## Maximum gap near the Fermi level, change in volume per atom, distance to the site's neighbours and substitution energy: point defects in crystals that contain caesium

Here are 14 point defects in crystals that contain caesium. The maximum gap near the Fermi level, change in volume per atom, distance to the site's neighbours and substitution energy in each row come from PBEsol calculations run in VASP.

| crystal | crystal structure | defect | max. gap near the Fermi level (eV) | change in volume (%) | mean distance to neighbours (Å) | substitution energy (eV) |
|---|---|---|---|---|---|---|
| Cs2LiIrC6N6 | Fm-3m | Rb-doped, cell of 32 atoms | 5.197 | -0.187 | 3.8171 | 0.3 |
| CsF | rock salt | Ba-doped, cell of 32 atoms | 5.111 | 1.288 | 2.5983 | 0.2 |
| CsRbCl2 | P4/mmm | S-doped, cell of 32 atoms | 3.583 | 0.288 | 3.4733 | 3.4 |
| Cs2YAgCl6 | Fm-3m | Ba-doped, cell of 40 atoms | 3.330 | 2.851 | 2.9324 | 2.1 |
| CsRb3H4 | Pm-3m | Na-doped, cell of 32 atoms | 2.425 | -4.665 | 2.6970 | 0.2 |
| Cs3Sb2Cl9 | P321 | Pb-doped, cell of 28 atoms | 2.157 | 0.180 | 2.7613 | 0.3 |
| Cs3TaO8 | I-42m | Cl-doped, cell of 24 atoms | 2.141 | 10.568 | 2.4382 | -0.2 |
| CsRbH2 | P4/mmm | Ba-doped, cell of 32 atoms | 2.135 | 0.988 | 2.8550 | 0.6 |
| CsAg2Br3 | Cmcm | Cl-doped, cell of 24 atoms | 2.120 | -0.594 | 2.7092 | -0.1 |
| Cs2PtH6 | Fm-3m | Cr-doped, cell of 36 atoms | 2.110 | 0.038 | 1.6945 | 4.7 |
| CsCdBr3 | P6_3/mmc | In-doped, cell of 30 atoms | 1.732 | 1.116 | 2.8749 | 0.8 |
| Cs2SnI6 | Fm-3m | In-doped, cell of 36 atoms | 0.707 | -0.107 | 2.9091 | 0.3 |
| Cs2InAgCl6 | Fm-3m | Mg-doped, cell of 40 atoms | 0.629 | 0.119 | 2.5192 | -2.7 |
| Cs2S3 | Cmc2_1 | P-doped, cell of 30 atoms | 0.578 | 0.557 | 2.0844 | 0.2 |

Between the substitution energy and the change in volume per atom there is no clear pattern here. The change in volume per atom ranges from -4.665 % for Na-doped CsRb3H4 up to 10.568 % for Cl-doped Cs3TaO8. Defect energies refer to neutral defects, with atoms exchanged against the pure elements.